Mean nearest-neighbour distance and surface energy in films with (100) faces

For 6 films with (100) faces, the mean nearest-neighbour distance and surface energy given below were calculated with Tersoff, using LAMMPS.

```
crystal    crystal structure    film  mean nearest-neighbour distance (Å)  surface energy (J/m²)
SiO2(100)           P4_12_12  10.2 Å                                1.627                   1.98
Si3C(100)               Fmm2   6.8 Å                                1.887                   1.58
SiC(100)                Pmma   4.5 Å                                1.754                   1.62
Si9C(100)               Imm2   7.3 Å                                2.124                   1.25
Si2C(100)               Imm2   8.0 Å                                1.932                   1.63
Si5C(100)               Imm2   7.1 Å                                2.001                   1.25
```

The table shows a tendency for the mean nearest-neighbour distance and the surface energy to vary in opposite directions. Si2C(100) and Si3C(100) are one exception. Si2C(100) has the larger mean nearest-neighbour distance of the two, 1.932 Å compared with 1.887 Å, while its surface energy, 1.63 J/m², is higher than that of Si3C(100), 1.58 J/m².